## Computed effective hole mass and band gap of selected crystals of space group Amm2

The effective hole mass and band gap in this table were calculated for 17 crystals of space group Amm2 with PBE. The calculations were run in CP2K. The crystal structures had been relaxed with PBEsol before these calculations. It is common for PBE to give band gaps that are smaller than measured ones. Calculations of this kind do not show whether all of these crystals can be made, and some of them exist only on paper.

```
crystal     hole mass (mₑ)  band gap (eV)
KHf2BiO6              1.73            3.6
KZr2BiO6              1.78            3.5
Li2TaNbO6             3.14            3.4
NbInPb2O6             0.65            2.8
Mg2CrWO8              2.53            2.6
Sr2HfTiO6             1.33            2.6
Zr2TiPb3O9            0.52            2.6
KTi2BiO6              1.55            2.4
ZrSnPb2O6             0.61            2.3
RbK3Hg2O4             2.43            2.2
NbGaPb2O6             0.51            1.9
CsPbIBr2              0.19            1.6
Sr2ScTaO6             1.49            1.5
NbAlPb2O6             0.43            1.2
KNaY4Cu2S8            0.68            0.8
Al4SbAs2P             0.25            0.7
GaTlTeSe              0.46            0.3
```

Among these crystals, Li2TaNbO6 has the largest effective hole mass, at 3.14 mₑ, and CsPbIBr2 the smallest, at 0.19 mₑ. Where the band gap is larger, the effective hole mass is mostly larger as well. Not every pair follows the pattern. For NbInPb2O6 and RbK3Hg2O4, the band gaps are 2.8 eV and 2.2 eV, so NbInPb2O6 has the larger band gap, yet the effective hole masses are 0.65 mₑ and 2.43 mₑ, and the effective hole mass of NbInPb2O6 is the smaller one.